## Calculated Poisson's ratio and density of crystals of four elements

Listed below are the Poisson's ratio and density of 12 crystals of four elements, each of them calculated at the PET-OMAD-S level with UPET.

| crystal | structure | Poisson's ratio | density (g/cm³) |
|---|---|---|---|
| AlGa4As2P3 | Cm | 0.26 | 4.3 |
| ZnCu2PbS4 | I-42m | 0.34 | 5.4 |
| Sc4GaInN6 | C2/m | 0.25 | 5.6 |
| NaTlSb2Se4 | C2/m | 0.28 | 6.2 |
| Zn4SiPb3As8 | C2 | 0.31 | 6.3 |
| MgPb4Se2S3 | Cm | 0.27 | 7.3 |
| La3Mo2N3O4 | Immm | 0.36 | 7.4 |
| CuAg4AuSn6 | R-3 | 0.39 | 8.9 |
| ZrHf2Ti2N5 | C2/m | 0.26 | 9.5 |
| Ti4TaNbRu6 | Amm2 | 0.32 | 10.2 |
| Hf4Mo2CN5 | P-3m1 | 0.29 | 12.5 |
| HfAlIrRu | F-43m | 0.28 | 13.8 |

The highest Poisson's ratio in the table is found for CuAg4AuSn6, namely 0.39, and the lowest for Sc4GaInN6, namely 0.25. For the crystals considered here, knowing the density says little about the Poisson's ratio, as no consistent relation between them can be seen. MgPb4Se2S3 and La3Mo2N3O4 share almost the same density (7.3 g/cm³ as against 7.4 g/cm³), and yet the Poisson's ratio of MgPb4Se2S3, 0.27, stands clearly apart from the 0.36 of La3Mo2N3O4.

Calculations of this kind cannot show whether all of these crystals can actually be made, and some of them exist only on paper.